Here we compare 9 films with (001) faces in terms of their band gap and ionisation energy. The values were computed with PBE, using GPAW. These calculations start from structures previously relaxed with LDA.

```
crystal        crystal structure                    film  band gap (eV)  ionisation energy (eV)
Fe3Se2S4(001)                  –  8 Å, Se at the surface          0.402                     4.3
FeS2(001)                      –   8 Å, S at the surface          0.518                     4.5
TiO2(001)               P4_2/mnm                   4.4 Å          1.381                     5.3
PbS(001)               rock salt                   5.9 Å          1.658                     4.3
ZnSnO3(001)                 C2/m                   5.8 Å          2.032                     7.6
Ta2O5(001)                  C2/m                  13.8 Å          2.187                     6.4
ZrHfO4(001)               P2_1/c                  10.7 Å          3.631                     6.5
MgO(001)               rock salt                   8.3 Å          3.684                     5.2
SiO2(001)               P4_12_12                   6.8 Å          3.773                     7.9
```

As a rule, crystals with a higher ionisation energy also tend to have a larger band gap, though the tendency is not strict. The tendency breaks down for ZnSnO3(001) and MgO(001): ZnSnO3(001) has the higher ionisation energy of the two (7.6 eV against 5.2 eV), yet its band gap (2.032 eV) is smaller than that of MgO(001) (3.684 eV).